**Calculated volume per atom and Young's modulus for crystals of space group Pmm2**

Here you will find 19 crystals of space group Pmm2, each with its volume per atom and Young's modulus as calculated in LAMMPS at the EAM level.

| crystal | volume per atom (Å³) | Young's modulus (GPa) |
|---|---|---|
| ZrPd6Mo | 16.259 | 78 |
| Ag2AuPd | 16.303 | 105 |
| CoNi2Pd | 12.155 | 143 |
| Fe2Ni4PdPt | 11.904 | 146 |
| FeCoPd | 12.689 | 138 |
| Fe3Cu5 | 11.873 | 105 |
| Fe3Co4Ni5 | 11.168 | 163 |
| FeCoNi2 | 11.149 | 169 |
| ZrCu6Mo | 13.332 | 97 |
| AgPtMo2 | 16.679 | 89 |
| Fe2Co2Ni7Pt | 11.208 | 177 |
| Fe3Ni4Pd4Pt | 12.671 | 148 |
| Co6NiPd | 11.653 | 162 |
| Co4Ni3Cu5 | 11.430 | 166 |
| Fe3CoNi4Pt4 | 12.029 | 141 |
| FeNi6Pt | 11.119 | 174 |
| Co2Ni2Cu3Pd | 11.915 | 140 |
| Co6NiPt | 11.386 | 171 |
| CoAg3 | 15.723 | 108 |

The largest volume per atom belongs to AgPtMo2, and the smallest to FeNi6Pt. In general, where the volume per atom is larger, the Young's modulus is lower, with some exceptions.

Fe3Ni4Pd4Pt does not fit this tendency. Its volume per atom is larger than that of Fe3Cu5 (12.671 Å³ against 11.873 Å³), yet its Young's modulus is higher (148 GPa against 105 GPa). For the 3 crystals that contain silver, the mean volume per atom is 16.235 Å³, while the other crystals average 12.121 Å³.